Crystals with the rock-salt structure: lattice parameters a

For 12 crystals with the rock-salt structure, the lattice parameters a given here were calculated with B3LYP, using VASP. Unlike the other columns, the mean atomic mass comes from the formula alone and not from the calculations.

```
crystal  mean atomic mass (u)  a (Å)
HfB                        95  4.859
ZrB                        51  4.938
PtSe                      137  5.354
BeTe                       68  5.442
GaAs                       72  5.454
InP                        73  5.587
EuS                        92  6.049
PbS                       120  6.080
PbSe                      143  6.293
BaS                        85  6.523
PbTe                      167  6.661
KBr                        60  6.742
```

The lattice parameter a is largest for KBr and smallest for HfB, with values of 6.742 Å and 4.859 Å. For the crystals listed, the lattice parameter a and the mean atomic mass appear to be unrelated in any clear way.